For 7 crystals of space group Cmmm, the density and lattice parameter a were calculated with PBE+U using SIESTA 5.4.2 and are given below. The mean atomic mass is not a calculated result but follows from the chemical formula.

```
crystal,density (g/cm³),mean atomic mass (u),a (Å)
ZrTi3S8,3.2,40.94,8.460
MnNiF4,4.2,31.60,6.813
ZrTi3O8,4.4,30.23,6.651
TiGeO4,4.9,30.75,6.488
ZrGeO4,5.4,37.98,6.620
Ba3Ti2SnO9,6.2,51.36,5.795
HfGeO4,7.6,52.52,6.588
```

Crystals with a higher density tend to have a smaller lattice parameter a. The trend does not hold for ZrGeO4 and TiGeO4. Although the density of ZrGeO4 is higher (5.4 g/cm³ versus 4.9 g/cm³), its lattice parameter a, 6.620 Å, is larger than that of TiGeO4, 6.488 Å. ZrTi3S8 has the largest lattice parameter a in the table at 8.460 Å, while Ba3Ti2SnO9 has the smallest at 5.795 Å.